The table lists the density of states near the Fermi level and work function of 10 films that contain aluminium, calculated with PW91 in VASP 6.6.1. Prior to these calculations, all structures were relaxed using PBE.

| crystal | crystal structure | film | DOS within 0.2 eV of the Fermi level (states/eV per atom) | work function (eV) |
|---|---|---|---|---|
| TaAl2Ni(100) | I-4m2 | 7.6 Å | 0.83 | 4.15 |
| TiAlCu2(110) | P4mm | 10.3 Å | 0.77 | 4.26 |
| TiAlAs(010) | Fdd2 | 11.1 Å | 0.70 | 3.87 |
| AlNi(001) | Pmmn | 5.1 Å | 0.56 | 3.86 |
| Al5Bi2Sb3(100) | – | 14 Å, Bi at the surface | 0.44 | 4.05 |
| Li5Mg6Al9(100) | – | 10 Å, Mg at the surface | 0.42 | 3.85 |
| LiAl3(100) | – | 10 Å, Al at the surface | 0.40 | 4.07 |
| Li5Al9Pb6(100) | – | 10 Å, Pb at the surface | 0.39 | 3.77 |
| ZnAl4Ga4Pt(010) | – | 12 Å, Al at the surface | 0.39 | 3.95 |
| MgAl2Cu(001) | Cmcm | 14.2 Å | 0.38 | 4.33 |

No clear relation between work function and density of states near the Fermi level is evident in this table. Among the crystals listed, TaAl2Ni(100) has the highest density of states near the Fermi level (0.83 states/eV per atom) and MgAl2Cu(001) the lowest (0.38 states/eV per atom). For the 3 crystals that contain lithium, the density of states near the Fermi level averages 0.40 states/eV per atom. The remaining crystals average 0.58 states/eV per atom.